# Computed formation energy, lattice parameter c and volume per atom of crystals of space group R3c that contain oxygen

8 crystals of space group R3c that contain oxygen, each with its formation energy, lattice parameter c and volume per atom. The numbers come from my SevenNet-l3i5 calculations in SevenNet.

| crystal | formation energy (eV/atom) | c (Å) | volume per atom (Å³) |
|---|---|---|---|
| LuAlO3 | −3.33 | 13.035 | 10.3 |
| SnPbO3 | −1.39 | 14.292 | 14.2 |
| MgHfO3 | −3.19 | 14.286 | 11.6 |
| ZnSnO3 | −1.52 | 14.243 | 11.7 |
| LiNbO3 | −2.48 | 14.129 | 11.1 |
| ZnSiO3 | −1.99 | 12.540 | 8.7 |
| ZnGeO3 | −1.48 | 13.294 | 10.0 |
| YScO3 | −3.52 | 14.568 | 13.2 |

The formation energy ranges from −3.52 eV/atom for YScO3 to −1.39 eV/atom for SnPbO3. The formation energy does not track the lattice parameter c here, as far as I can see. The group series ZnSiO3 −1.99 eV/atom, ZnGeO3 −1.48 eV/atom, ZnSnO3 −1.52 eV/atom shows no monotonic change in the formation energy. The lattice parameter c hardly differs between SnPbO3 (14.292 Å) and MgHfO3 (14.286 Å). The formation energy does: −1.39 eV/atom against −3.19 eV/atom. 3 crystals contain zinc. Their formation energy averages −1.66 eV/atom, against −2.78 eV/atom for the remaining ones.